## Calculated maximum atomic spin moment, mean nearest-neighbour distance and density of crystals of space group P6_3/mmc

The maximum atomic spin moment, mean nearest-neighbour distance and density shown here for 6 crystals of space group P6_3/mmc come from PBEsol calculations run in the unnamed plane-wave code. Unlike the other columns, the mean atomic mass is simply worked out from each formula.

```
crystal  mean atomic mass (u)  max. spin moment of an atom (μB)  mean nearest-neighbour distance (Å)  density (g/cm³)
MnNiSi                     47                               2.3                                 2.34            7.066
Nb4VS8                     52                               1.4                                 2.41            5.011
Nb4MnS8                    53                               3.0                                 2.40            5.102
MnNiGe                     62                               2.6                                 2.40            8.615
MnNiSn                     77                               3.2                                 2.55            8.955
Ta4MnS8                    80                               3.2                                 2.42            7.678
```

The series MnNiSi 2.3 μB, MnNiGe 2.6 μB, MnNiSn 3.2 μB swaps one element for the next one down its group, and each time the maximum atomic spin moment goes up. There is a general tendency here: the maximum atomic spin moment is mostly larger where the mean atomic mass is higher. Nb4VS8 doesn't follow this tendency: its mean atomic mass is higher than that of MnNiSi (52 u against 47 u), yet its maximum atomic spin moment is smaller (1.4 μB against 2.3 μB).